Below you will find 18 crystals that contain germanium. Their shear modulus and elastic constant C33 were calculated with PET-OMat-S, and UPET 0.3.1 was the program used.

```
crystal      structure  shear modulus (GPa)  C33 (GPa)
GeSe2            I-42d                   10      25.85
GeSe               R3m                   21      35.31
Li3Ge2          P4/mbm                   18      72.90
Ge2SeS            R-3m                   34      82.94
Ge2SnPb3C2        P3m1                   25     101.98
NaPtGe3           I4mm                   13     108.61
GeSn3C2          I-4m2                   40     110.68
ZnGeP2           I-42d                   50     120.94
Si6Ge5Sn          P3m1                   45     145.64
HfVGe2            R-3m                   33     152.89
CoNiSi2Ge2         R3m                   36     185.96
Si5Ge5C2          P3m1                   49     210.86
Ti3Pt3Si2Ge      P-62m                   63     215.67
Ru4Ge3Pb            R3                   56     224.79
Ti3W3SiGe2       P-62m                   85     234.62
FeMoGe           P-62m                   72     242.38
Hf3Co3SiGe2      P-62m                   81     277.78
HfTaGe          I4/mmm                   73     321.60
```

Looking down the column, Ti3W3SiGe2 has the highest shear modulus in the table (85 GPa), while GeSe2 has the lowest (10 GPa). As a general pattern, the elastic constant C33 tends to be higher where the shear modulus is higher. Some crystals may not follow it. Exceptions do occur, such as GeSn3C2 compared with HfVGe2. With 40 GPa against 33 GPa, GeSn3C2 has the higher shear modulus, but its elastic constant C33 (110.68 GPa) is lower than that of HfVGe2 (152.89 GPa). If we average separately, the 3 crystals that contain selenium reach a mean shear modulus of 22 GPa, and the rest reach 49 GPa.